The following table contains calculated values of the density and volume per atom for 6 crystals with the fluorite structure. The calculations were performed in GPAW 26.7.0 with rSCAN.

```
crystal  density (g/cm³)  volume per atom (Å³)
SrH2                3.00                  16.5
NiSi2               4.87                  13.1
GeSn2               6.21                  27.6
CdF2                6.43                  12.9
HfO2               10.85                  10.7
IrSn2              11.08                  21.5
```

- The largest volume per atom in the table belongs to GeSn2 (27.6 Å³). The smallest belongs to HfO2 (10.7 Å³).
- The volume per atom and the density of these crystals do not appear to be related in any clear way.
- For reference, density is given by the mean atomic mass over the volume per atom. Expressing mass in u and volume in Å³ and multiplying by 1.6605 yields the density in g/cm³.